Listed are 14 point defects in crystals that contain phosphorus with their outward shift of the neighbours, maximum shift of a host atom and defect formation energy, all computed at the PBE level in VASP.

| crystal | crystal structure | defect | mean outward shift of neighbours (Å) | max. shift of a host atom (Å) | defect formation energy (eV) |
|---|---|---|---|---|---|
| KYPt2P2 | Pmm2 | P vacancy (site 1 of 2), cell of 23 atoms | 0.36 | 0.6 | 1.86 |
| AlIn3P4 | P-43m | Al-on-P antisite, cell of 32 atoms | 0.09 | 0.2 | 3.09 |
| GaAlP2 | R3m | P-on-Al antisite, cell of 28 atoms | 0.05 | 0.1 | 3.10 |
| Ga5InP6 | P3m1 | P-on-Ga antisite (site 4 of 5), cell of 36 atoms | 0.03 | 0.1 | 2.54 |
| Al2Ga2As3P | Cm | Ga-on-As antisite (site 2 of 3), cell of 32 atoms | 0.02 | 0.1 | 2.37 |
| GaInP2 | Cm | Ga vacancy (site 1 of 3), cell of 35 atoms | -0.04 | 0.2 | 4.09 |
| Al8AsP7 | R3m | Al vacancy (site 2 of 8), cell of 47 atoms | -0.05 | 0.1 | 4.99 |
| AlGaPN | P3m1 | Al-on-Ga antisite, cell of 36 atoms | -0.07 | 0.1 | -1.22 |
| LiFeP | P4/nmm | P vacancy, cell of 23 atoms | -0.13 | 0.1 | 3.73 |
| Ga3As2P | P3m1 | As vacancy (site 2 of 2), cell of 23 atoms | -0.14 | 0.2 | 2.87 |
| Al4Sb2AsP | R3m | Al vacancy (next to 1 As and 3 Sb), cell of 31 atoms | -0.28 | 0.3 | 2.09 |
| In2AsP | P-4m2 | As vacancy, cell of 31 atoms | -0.30 | 0.4 | 2.43 |
| Al2InP3 | Pmm2 | Al vacancy (site 3 of 3), cell of 23 atoms | -0.33 | 0.6 | 4.75 |
| LiPSe2 | Cc | Se vacancy (2-fold site), +2.4% biaxial strain in the (100) plane, cell of 31 atoms | -0.61 | 1.4 | 0.99 |

The defect formation energy ranges from -1.22 eV for the Al-on-Ga antisite in AlGaPN to 4.99 eV for the Al vacancy in Al8AsP7. In this table, the maximum shift of a host atom does not follow the defect formation energy in any clear way.

The energies given are for neutral defects, taking the pure elements as the source and sink of exchanged atoms.